**Table of maximum gap near the Fermi level, change in volume per atom and distance to the site's neighbours for point defects in crystals that contain sulfur**

Using VASP 6.6.1 with PBEsol, the maximum gap near the Fermi level, change in volume per atom and distance to the site's neighbours were calculated for 12 point defects in crystals that contain sulfur. The table shows the results.

```
crystal,crystal structure,defect,max. gap near the Fermi level (eV),change in volume (%),mean distance to neighbours (Å)
BaFe2S4,P6_322,"Ni-doped, cell of 28 atoms",0.203,-1.15,2.1447
ZnS,wurtzite,12.5% Sb,0.726,4.18,2.6852
InPS4,I-4,"Si-doped, cell of 30 atoms",2.083,-2.32,2.1554
AlAgS2,I-42d,"O-doped, cell of 32 atoms",1.766,-0.98,2.5146
RuS2,Pa-3,"Se-doped, cell of 24 atoms",0.456,1.25,2.3659
Mg2SO,P4/mmm,"F-doped, +0.5% biaxial strain in the (001) plane, cell of 32 atoms",2.724,-0.46,2.3215
CdS,wurtzite,"Cl-doped, cell of 36 atoms",1.034,1.71,2.7633
La2SO2,P-3m1,"25% As, +3% biaxial strain in the (0001) plane",1.946,1.78,3.0906
Mg3SeS2,P3m1,"Br-doped, cell of 24 atoms",2.300,2.80,2.8486
Rb3InS3,C2/m,"Pb-doped, cell of 28 atoms",1.035,1.89,2.6455
Mg4Te2SeS,Amm2,"N-doped, cell of 32 atoms",1.411,-3.74,2.0332
PtS,P4_2/mmc,"Cl-doped, cell of 32 atoms",0.300,0.78,2.3902
```

The distance to the site's neighbours and the maximum gap near the Fermi level show no clear relation in this table. Ni-doped BaFe2S4 and Si-doped InPS4 have nearly the same distance to the site's neighbours (2.1447 Å and 2.1554 Å), but clearly different values of maximum gap near the Fermi level: 0.203 eV and 2.083 eV. Splitting the table, the 3 crystals that contain magnesium give a mean maximum gap near the Fermi level of 2.145 eV and the remaining ones 1.061 eV. For the maximum gap near the Fermi level, the extremes are F-doped Mg2SO at 2.724 eV and Ni-doped BaFe2S4 at 0.203 eV.